**Results for crystals that contain lead: mean nearest-neighbour distance, density, minimum optical phonon frequency and maximum zone-centre phonon frequency without LO shift**

We calculated the mean nearest-neighbour distance, density, minimum optical phonon frequency and maximum zone-centre phonon frequency without LO shift of 17 crystals that contain lead with PET-MAD-S 1.6, using UPET 0.3.1. The values are collected below.

```json
[
  {"crystal": "Pd2Pb (P6_3/mmc)", "mean nearest-neighbour distance (Å)": 2.8570, "density (g/cm³)": 12.2, "min. optical phonon at Γ (cm⁻¹)": -63.8, "max. phonon at Γ, no LO shift (cm⁻¹)": 252.53},
  {"crystal": "LaYPt4Pb4 (P4mm)", "mean nearest-neighbour distance (Å)": 2.8048, "density (g/cm³)": 12.4, "min. optical phonon at Γ (cm⁻¹)": -52.0, "max. phonon at Γ, no LO shift (cm⁻¹)": 166.18},
  {"crystal": "La2Pd2Pb (P4/mbm)", "mean nearest-neighbour distance (Å)": 2.9613, "density (g/cm³)": 9.0, "min. optical phonon at Γ (cm⁻¹)": 45.5, "max. phonon at Γ, no LO shift (cm⁻¹)": 137.62},
  {"crystal": "Cs2Pb2I3Cl3 (P-4m2)", "mean nearest-neighbour distance (Å)": 3.1881, "density (g/cm³)": 4.4, "min. optical phonon at Γ (cm⁻¹)": -71.1, "max. phonon at Γ, no LO shift (cm⁻¹)": 219.18},
  {"crystal": "RbPbI3 (Cmcm)", "mean nearest-neighbour distance (Å)": 3.3243, "density (g/cm³)": 5.0, "min. optical phonon at Γ (cm⁻¹)": 21.4, "max. phonon at Γ, no LO shift (cm⁻¹)": 109.19},
  {"crystal": "Cd3PbSe4 (R3m)", "mean nearest-neighbour distance (Å)": 2.6895, "density (g/cm³)": 5.7, "min. optical phonon at Γ (cm⁻¹)": -25.0, "max. phonon at Γ, no LO shift (cm⁻¹)": 189.73},
  {"crystal": "Pb3TeS2 (P-3m1)", "mean nearest-neighbour distance (Å)": 3.0466, "density (g/cm³)": 7.7, "min. optical phonon at Γ (cm⁻¹)": 34.9, "max. phonon at Γ, no LO shift (cm⁻¹)": 210.98},
  {"crystal": "KCuPbN2 (P-4m2)", "mean nearest-neighbour distance (Å)": 2.3728, "density (g/cm³)": 5.8, "min. optical phonon at Γ (cm⁻¹)": -30.1, "max. phonon at Γ, no LO shift (cm⁻¹)": 383.59},
  {"crystal": "HgPbTe2 (P3m1)", "mean nearest-neighbour distance (Å)": 2.9251, "density (g/cm³)": 6.7, "min. optical phonon at Γ (cm⁻¹)": 12.4, "max. phonon at Γ, no LO shift (cm⁻¹)": 133.35},
  {"crystal": "CdPbH4 (P4/mmm)", "mean nearest-neighbour distance (Å)": 2.2437, "density (g/cm³)": 7.3, "min. optical phonon at Γ (cm⁻¹)": -567.2, "max. phonon at Γ, no LO shift (cm⁻¹)": 1042.56},
  {"crystal": "HfPb3F10 (Pmmm)", "mean nearest-neighbour distance (Å)": 2.3244, "density (g/cm³)": 8.4, "min. optical phonon at Γ (cm⁻¹)": -110.4, "max. phonon at Γ, no LO shift (cm⁻¹)": 522.85},
  {"crystal": "SnPbBr2F2 (P4mm)", "mean nearest-neighbour distance (Å)": 2.7300, "density (g/cm³)": 6.6, "min. optical phonon at Γ (cm⁻¹)": -85.0, "max. phonon at Γ, no LO shift (cm⁻¹)": 266.96},
  {"crystal": "Cu2GePbS4 (I-4)", "mean nearest-neighbour distance (Å)": 2.3518, "density (g/cm³)": 5.1, "min. optical phonon at Γ (cm⁻¹)": 31.9, "max. phonon at Γ, no LO shift (cm⁻¹)": 335.03},
  {"crystal": "GeSn2Pb (R3m)", "mean nearest-neighbour distance (Å)": 2.7360, "density (g/cm³)": 6.3, "min. optical phonon at Γ (cm⁻¹)": 30.0, "max. phonon at Γ, no LO shift (cm⁻¹)": 202.83},
  {"crystal": "WPb3S6 (Fm-3m)", "mean nearest-neighbour distance (Å)": 2.6332, "density (g/cm³)": 6.4, "min. optical phonon at Γ (cm⁻¹)": -179.0, "max. phonon at Γ, no LO shift (cm⁻¹)": 453.97},
  {"crystal": "WPbO5 (Pm)", "mean nearest-neighbour distance (Å)": 1.9207, "density (g/cm³)": 8.1, "min. optical phonon at Γ (cm⁻¹)": -198.0, "max. phonon at Γ, no LO shift (cm⁻¹)": 844.28},
  {"crystal": "HgPbSeS (R3m)", "mean nearest-neighbour distance (Å)": 2.8811, "density (g/cm³)": 8.6, "min. optical phonon at Γ (cm⁻¹)": 51.9, "max. phonon at Γ, no LO shift (cm⁻¹)": 193.15}
]
```

Of all entries, HgPbSeS reaches the highest minimum optical phonon frequency with 51.9 cm⁻¹, while CdPbH4 stays at -567.2 cm⁻¹, the lowest value listed. Crystals with a higher minimum optical phonon frequency mostly have a lower maximum zone-centre phonon frequency without LO shift. Cu2GePbS4 goes against this tendency. Its minimum optical phonon frequency is higher than that of LaYPt4Pb4 (31.9 cm⁻¹ against -52.0 cm⁻¹), yet its maximum zone-centre phonon frequency without LO shift is higher (335.03 cm⁻¹ against 166.18 cm⁻¹). Negative entries in the phonon table stand for imaginary frequencies. They show that the structure is not stable in this form.